We report here the electronic permittivity and formation energy of 6 crystals of space group I4_1/amd, each calculated with PBEsol in the unnamed code.

| crystal | electronic relative permittivity | formation energy (eV/atom) |
|---|---|---|
| SrCu2O2 | 6.27 | -1.401 |
| AuBr | 5.75 | -0.130 |
| AuCl | 5.65 | -0.193 |
| LuVO4 | 4.49 | -3.042 |
| LaVO4 | 4.25 | -3.088 |
| ThSiO4 | 3.78 | -3.419 |

Among the crystals listed, the highest formation energy is found for AuBr, at -0.130 eV/atom, while ThSiO4 has the lowest, at -3.419 eV/atom. With few exceptions, the electronic permittivity is higher where the formation energy is higher. Exceptions do occur. AuBr has a higher formation energy than SrCu2O2 (-0.130 eV/atom against -1.401 eV/atom), yet its electronic permittivity is lower (5.75 against 6.27).